Here 6 crystals that contain tin are set side by side by their Poisson's ratio, transverse speed of sound, density and Young's modulus. Every value was computed with r2SCAN using VASP.

```
crystal            Poisson's ratio  transverse speed of sound (km/s)  density (g/cm³)  Young's modulus (GPa)
BaAlSn (P-6m2)               0.200                               2.5            4.819                  73.93
Be2SiSnSb4 (I-4)             0.224                               2.7            5.114                  93.91
SnSO (Imma)                  0.247                               2.9            4.967                 103.75
SnSiO4 (P-42_1m)             0.258                               4.9            5.926                 357.99
ZrCo2Sn (Heusler)            0.271                               3.1            8.866                 221.70
SnBi (rock salt)             0.286                               1.7            8.645                  66.00
```

- The density spans a range from 4.819 g/cm³ for BaAlSn up to 8.866 g/cm³ for ZrCo2Sn.
- As a rule, crystals with a higher density here also have a higher Poisson's ratio, though the pattern is not without exceptions.
- Not every crystal follows suit. Although Be2SiSnSb4 exceeds SnSO in density, with 5.114 g/cm³ against 4.967 g/cm³, its Poisson's ratio of 0.224 is lower than that of SnSO, which is 0.247.